Here we collect mean nearest-neighbour distance, surface energy and work function of 10 films that contain silicon, each value calculated with PBEsol using GPAW.

```
crystal,crystal structure,film,mean nearest-neighbour distance (Å),surface energy (J/m²),work function (eV)
Ba3Al2Si2(010),Immm,5.0 Å,2.80,0.7,2.114
TiSi(100),Cmmm,5.4 Å,2.64,1.8,3.982
WSiGe(100),Ibam,12.0 Å,2.58,2.3,4.490
HfSi(001),Pnma,13.0 Å,2.55,2.6,4.105
MoSi2(0001),P6_222,10.9 Å,2.50,2.3,4.278
CeCu2Si2(100),I4/mmm,6.0 Å,2.48,1.8,4.035
PtSi(010),Pnma,5.4 Å,2.38,1.7,4.876
Ni2SiGe(110),Pmm2,4.5 Å,2.33,1.0,4.869
SiPbC2(11-20),P3m1,8.5 Å,1.99,1.2,4.804
MoSiC2(11-20),P6_3mc,4.6 Å,1.86,2.0,4.754
```

The table shows the mean nearest-neighbour distance mostly running against the work function: larger work function, smaller mean nearest-neighbour distance. Compare WSiGe(100) with CeCu2Si2(100): the work function of WSiGe(100) is larger (4.490 eV against 4.035 eV), and still its mean nearest-neighbour distance is larger, at 2.58 Å against 2.48 Å.

One more counterexample comes from PtSi(010) and MoSiC2(11-20). For work function, we get 4.876 eV for PtSi(010) and 4.754 eV for MoSiC2(11-20). For mean nearest-neighbour distance, we get 2.38 Å for PtSi(010) and 1.86 Å for MoSiC2(11-20). So PtSi(010) has the larger work function but the larger mean nearest-neighbour distance. PtSi(010) has the largest work function in the table, at 4.876 eV, and Ba3Al2Si2(010) the smallest, at 2.114 eV.